Computed density and lattice parameter a for crystals of space group R-3m that contain selenium

Here are the density and lattice parameter a I calculated for 8 crystals of space group R-3m that contain selenium, using CHGNet 0.3.0 as implemented in the chgnet package. The mean atomic mass is listed only for reference, since it follows from the formula rather than from the calculations.

```
crystal     density (g/cm³)  a (Å)  mean atomic mass (u)
Sc2SeC                  4.5  3.474                  45.2
Sn2SeS                  5.5  4.211                  87.1
Sn5Se3S2                5.6  4.235                  89.5
GeSnSe2                 5.8  4.056                  87.3
Cd2SeS                  6.2  4.000                  84.0
Zr3HfSe8                6.3  4.669                  90.3
SnPb4Se3S2              7.3  4.324                 124.9
Pb2SeS                  7.6  4.322                 131.4
```

The mean atomic mass and the lattice parameter a broadly go together here, so that a higher mean atomic mass usually comes with a larger lattice parameter a. Not every pair fits, though. Pb2SeS has a mean atomic mass of 131.4 u and Zr3HfSe8 one of 90.3 u, so Pb2SeS is the one with the higher mean atomic mass, and still its lattice parameter a of 4.322 Å is smaller than the 4.669 Å of Zr3HfSe8. Of all the crystals in the table, Zr3HfSe8 has the largest lattice parameter a, at 4.669 Å, while Sc2SeC has the smallest, at 3.474 Å.